The table below lists the volume per atom and formation energy of 12 crystals that contain aluminium. All values were calculated with MACE-MPA-0 in MACE.

```
crystal            volume per atom (Å³)  formation energy (eV/atom)
LaYAl2O6 (Pmma)                   10.82                      -3.436
TiAl3O6 (R3)                       9.17                      -3.068
Be2AlGa3O8 (Pm)                   11.37                      -2.441
GaAl3N4 (P-4m2)                   10.92                      -1.222
HfTaAlC (P-6m2)                   15.44                      -0.638
YAlNi (P-62m)                     18.35                      -0.606
Al3Rh (P4/mmm)                    15.20                      -0.492
AlAu (R-3m)                       17.54                      -0.290
AlGaFe2 (P4/mmm)                  12.08                      -0.195
Al2Ni2CuAg (Amm2)                 15.66                      -0.132
Al3Au (I4/mmm)                    16.65                      -0.097
Zn4Al7Ga (R3m)                    17.76                       0.056
```

As a general tendency, the volume per atom is larger where the formation energy is higher. Here is one case that does not fit: the formation energy is -0.132 eV/atom for Al2Ni2CuAg and -0.606 eV/atom for YAlNi, while the volume per atom is 15.66 Å³ for Al2Ni2CuAg and 18.35 Å³ for YAlNi, so Al2Ni2CuAg has the smaller volume per atom of the two.